### Table of distance to the site's neighbours and change in volume per atom for point defects in crystals that contain tellurium

Listed here are 13 point defects in crystals that contain tellurium with their distance to the site's neighbours and change in volume per atom. These are calculated values, obtained with r2SCAN+D3(BJ) in VASP 6.6.1, not measurements.

```
crystal     crystal structure                      defect  mean distance to neighbours (Å)  change in volume (%)
W2TeSe2S                 P3m1                     12.5% P                           2.3723                -0.935
Pt3TeSe5                 P3m1                       20% P                           2.4178                -3.298
Cu2TeS                   P4mm                    12.5% Br                           2.5239                 2.304
Ga2In2Te3S               P3m1                    12.5% Mg                           2.5858                -1.271
Ga8Te3Se5                P3m1                      20% Sb                           2.6938                 1.286
Hf3Te2                 I4/mmm  Se-doped, cell of 25 atoms                           2.7510                -1.088
WMoTeSe3                P-3m1                    16.7% In                           2.8234                 2.286
W4TeSe7                    Pm                    12.5% Bi                           2.8490                 4.918
CdPbTe2                   R3m  In-doped, cell of 28 atoms                           2.8783                -0.745
Al2TeSe                  P3m1   I-doped, cell of 32 atoms                           2.8811                -0.193
Te                     P3_221                     3.7% Sb                           2.8964                 2.725
BiTeI                  P6_3mc  Se-doped, cell of 24 atoms                           2.9127                -1.949
Bi3Te2S                 P-3m1                      25% Se                           3.0912                -2.493
```

Of the crystals listed, W4TeSe7 with 12.5% Bi has the largest change in volume per atom, at 4.918 %, and Pt3TeSe5 with 20% P has the smallest change in volume per atom, at -3.298 %. For these crystals the distance to the site's neighbours and the change in volume per atom appear unrelated, at least in any way that is clear from the table.